### Results for films with (110) faces: maximum atomic spin moment and work function

Each of the 14 films with (110) faces in the table has its maximum atomic spin moment and work function listed, as calculated with PBE in VASP 6.6.1.

| crystal | crystal structure | film | max. spin moment of an atom (μB) | work function (eV) |
|---|---|---|---|---|
| FeCoNi2(110) | Pmm2 | 4.1 Å | 2.89 | 4.908 |
| MnSb3P(110) | – | 8 Å, P at the surface | 3.42 | 4.784 |
| Co2Pd(110) | I4/mmm | 9.4 Å | 1.95 | 4.764 |
| FeRh(110) | CsCl type | 12.8 Å | 3.22 | 4.757 |
| Fe2Ni3(110) | I4/mmm | 3.5 Å | 2.93 | 4.623 |
| MnCo2Au(110) | Pmm2 | 8.6 Å | 3.79 | 4.622 |
| TiZn2Ni2Au(110) | P4mm | 8.4 Å | 0.15 | 4.510 |
| MnGaCo2(110) | Heusler | 4.0 Å | 3.62 | 4.366 |
| MnGa(110) | P4/mmm | 3.8 Å | 3.47 | 4.341 |
| Al5CoNi4(110) | P4/m | 9.1 Å | 0.12 | 4.280 |
| ZrCrRu2(110) | P4/mmm | 6.7 Å | 2.55 | 4.266 |
| FeH4Cl2O2(110) | C2/m | 17.3 Å | 3.57 | 4.204 |
| Li3Mn2Ag5(110) | – | 11 Å, Mn at the surface | 4.03 | 4.150 |
| HfCo(110) | CsCl type | 4.5 Å | 0.00 | 3.778 |

Knowing the maximum atomic spin moment of a crystal in this table tells little about its work function. No crystal here exceeds the work function of FeCoNi2(110), which is 4.908 eV, and none falls below that of HfCo(110), which is 3.778 eV.